The following 15 crystals with the cubic Laves structure were calculated with r2SCAN in the unnamed code, and the table reports their lattice parameter a and transverse speed of sound.

| crystal | a (Å) | transverse speed of sound (km/s) |
|---|---|---|
| LaMg2 | 8.7939 | 2.4 |
| LaAl2 | 8.1326 | 3.2 |
| BaAl2 | 8.5094 | 2.8 |
| NaCu2 | 7.1413 | 2.6 |
| ErAl2 | 7.7835 | 3.3 |
| ScIr2 | 7.3589 | 2.7 |
| LaPt2 | 7.8236 | 2.1 |
| YZn2 | 7.6699 | 2.6 |
| LaRh2 | 7.6510 | 2.2 |
| ThMg2 | 8.5514 | 1.8 |
| ThNi2 | 7.2751 | 1.9 |
| CaAl2 | 7.9850 | 4.4 |
| LuAl2 | 7.7034 | 3.3 |
| ZrCo2 | 6.8402 | 3.3 |
| ThCo2 | 7.1726 | 1.7 |

In this set of crystals, the lattice parameter a shows no clear dependence on the transverse speed of sound. Averaged over the 3 crystals that contain thorium, the transverse speed of sound is 1.8 km/s. The remaining crystals average 2.9 km/s. Of all entries, CaAl2 shows the highest transverse speed of sound (4.4 km/s). At the other end stands ThCo2, with 1.7 km/s.